Table of formation energy and band gap for crystals of space group P4/nmm that contain oxygen

The following table covers 10 crystals of space group P4/nmm that contain oxygen and gives their formation energy and band gap as calculated with PBEsol in GPAW. Unlike the other columns, the mean atomic mass follows from the formula rather than from the calculations.

| crystal | formation energy (eV/atom) | mean atomic mass (u) | band gap (eV) |
|---|---|---|---|
| BaSrZrSnO6 | -2.8368 | 53 | 2.506 |
| Na2InH4ClO4 | -1.3835 | 22 | 3.376 |
| RbTlO | -0.8067 | 102 | 0.688 |
| LaFeBiO | -1.4817 | 105 | 0.000 |
| RbNaO | -0.8323 | 41 | 0.857 |
| Na2InH4BrO4 | -1.3635 | 26 | 3.334 |
| ReMoO6 | -1.8383 | 47 | 0.000 |
| Na2InH4IO4 | -1.3208 | 30 | 3.138 |
| CeFePO | -2.0387 | 61 | 0.000 |
| VPO5 | -2.2242 | 23 | 1.448 |

The formation energy ranges from -2.8368 eV/atom for BaSrZrSnO6 up to -0.8067 eV/atom for RbTlO. The band gap gives no useful indication of the formation energy here. Replacing one element by the next in its group raises the formation energy each time: Na2InH4ClO4 -1.3835 eV/atom, Na2InH4BrO4 -1.3635 eV/atom, Na2InH4IO4 -1.3208 eV/atom.

These calculations do not establish that every crystal here can be made. Some exist only on paper.